# Computed densities, crystals that contain nitrogen

I used VASP with GAM to calculate the densities of the 9 crystals that contain nitrogen in this table. The mean atomic mass column comes straight from the formula, not from the calculations.

```
crystal     structure  density (g/cm³)  mean atomic mass (u)
Sc2Ga3InN6      P-3m1            6.194                    41
Y3Sc2InN6       P-3m1            5.654                    46
Zr2CN            Pnnm            6.846                    52
Hf2CN            Pnnm           13.150                    96
In2Co6CN        Fm-3m            8.784                    61
SrCa2PN        P4/mmm            3.021                    43
Mg3SbN          Pm-3m            4.069                    42
WMoN             Imma           13.364                    98
MoN         rock salt            8.920                    55
```

Of all entries, WMoN comes out with the highest density (13.364 g/cm³). The lowest density is that of SrCa2PN, at 3.021 g/cm³. On the whole, the mean atomic mass is higher where the density is higher.

An exception is Sc2Ga3InN6: its density is higher than that of SrCa2PN (6.194 g/cm³ against 3.021 g/cm³), yet its mean atomic mass is lower (41 u against 43 u). I checked why SrCa2PN falls behind Sc2Ga3InN6 in density when its atoms are heavier. The volume per atom is 23.39 Å³ for SrCa2PN and 11.12 Å³ for Sc2Ga3InN6, and density is mass over volume per atom, so the extra room settles it.